### The density and lattice parameter a of crystals of space group Pm-3m that contain carbon

The 17 crystals of space group Pm-3m that contain carbon in the table below are compared by their density and lattice parameter a, which were computed with SIESTA 5.4.2 at the PBEsol level.

```
crystal,density (g/cm³),a (Å)
Mn3SnC,8.543,3.8585
Sc3TlC,6.358,4.5101
La3InC,6.458,5.1896
Hf3MoC4,12.104,4.5341
La3PbC,7.524,5.1968
Sc3PbC,6.375,4.5182
TaV3C4,8.341,4.2362
Ta3VC4,12.659,4.3829
ScHg3C,11.566,4.5561
V4CN3,6.233,4.0952
Zr4CN3,7.180,4.5929
Nb4CN3,8.268,4.4053
Nb4C3N,7.969,4.4458
Ta4CN3,15.210,4.3954
ScAg3C,7.921,4.3049
Hf3NbC4,11.770,4.5697
Ti4CN3,5.365,4.2354
```

Of all the crystals in the table, La3PbC has the largest lattice parameter a at 5.1968 Å, while Mn3SnC has the smallest lattice parameter a at 3.8585 Å. For these crystals, the lattice parameter a and the density vary without any clear connection to each other. When only one element is changed down a group, as in V4CN3 4.0952 Å, Nb4CN3 4.4053 Å, Ta4CN3 4.3954 Å, the lattice parameter a goes up at some steps and down at others. ScHg3C and Zr4CN3 have nearly the same lattice parameter a (4.5561 Å and 4.5929 Å), but their density differs clearly, being 11.566 g/cm³ for ScHg3C and 7.180 g/cm³ for Zr4CN3.